## The band gaps of crystals of space group Imm2 that contain phosphorus

We look at the band gaps of 8 crystals of space group Imm2 that contain phosphorus. The numbers are calculated, not measured. The method is PBE+D3(BJ), and the program is CP2K. The geometries come from an earlier relaxation with PBEsol. Note the difference in origin: the mean atomic mass is set by the formula, while the other values are calculated.

| crystal | mean atomic mass (u) | band gap (eV) |
|---|---|---|
| Al2InP3 | 43.62 | 1.6 |
| Al3AsP2 | 36.30 | 1.6 |
| AlGaInP3 | 50.74 | 1.5 |
| AlGa4AsP4 | 50.47 | 1.5 |
| AlIn4AsP4 | 68.51 | 0.8 |
| Ga2InAsP2 | 65.19 | 0.7 |
| AlB4AsP4 | 26.90 | 0.0 |
| AlB2PN2 | 17.93 | 0.0 |

The band gap and the mean atomic mass show no clear relation in this table. Band gaps calculated with PBE+D3(BJ) are usually smaller than measured ones.